Below are the effective hole mass and band gap of 8 crystals that contain lead, all calculated with GLLB-SC using GPAW 26.7.0. For the structures, I used the result of a relaxation with r2SCAN+rVV10 done before these runs.

| crystal | structure | hole mass (mₑ) | band gap (eV) |
|---|---|---|---|
| PbTe | Cmcm | 0.200 | 1.325 |
| SnPbSeS | Amm2 | 0.188 | 1.288 |
| PbO | Pbcm | 5.880 | 3.849 |
| PbS | P6_3mc | 0.510 | 1.072 |
| Ge3PbSe4 | Pm | 0.504 | 1.342 |
| Pb2SeS | P4mm | 0.150 | 0.841 |
| ScPbPCl2 | P-6m2 | 1.312 | 2.640 |
| PbS | Cmcm | 0.255 | 2.112 |

At the top of the band gap range is PbO with 3.849 eV, and at the bottom is Pb2SeS with 0.841 eV. The band gap and the effective hole mass tend to move together in this set: crystals with a larger band gap usually have a larger effective hole mass. An exception to this is PbTe. Its band gap (1.325 eV) is larger than that of PbS (P6_3mc) (1.072 eV), yet its effective hole mass (0.200 mₑ) is smaller than the 0.510 mₑ of PbS (P6_3mc). Crystals that contain selenium (3 of them) average 1.157 eV in band gap, while the others average 2.200 eV.